**Crystals of space group Amm2 that contain silicon: densities**

What follows is a table of densities for 10 crystals of space group Amm2 that contain silicon, computed with PBE in VASP. Unlike the other columns, the mean atomic mass follows from the formula alone.

\begin{tabular}{lrr}
\hline
crystal & density (g/cm³) & mean atomic mass (u) \\
\hline
ZrHfRe2Si2 & 12.061 & 116.4 \\
NiPd3Pt2Si3 & 11.145 & 94.7 \\
Hf3CoNiSi3 & 10.032 & 92.2 \\
Mo2SiGe3 & 8.111 & 73.0 \\
YbScSi2 & 5.552 & 68.5 \\
ZrHf2SiO8 & 7.469 & 50.4 \\
Li4SiSnAs4 & 3.700 & 47.4 \\
TiMoSi4 & 4.962 & 42.7 \\
VSi & 4.968 & 39.5 \\
Si7Ge & 2.688 & 33.7 \\
\hline
\end{tabular}

- In general, a higher mean atomic mass comes with a higher density in this table.
- Li4SiSnAs4 goes against this: its mean atomic mass is higher than that of VSi (47.4 u against 39.5 u), yet its density is lower, 3.700 g/cm³ against 4.968 g/cm³.
- Density is mean atomic mass over volume per atom. For Li4SiSnAs4 the volume per atom is 21.3 Å³, for VSi it is 13.2 Å³, and this difference is large enough that Li4SiSnAs4 comes out less dense despite its heavier atoms.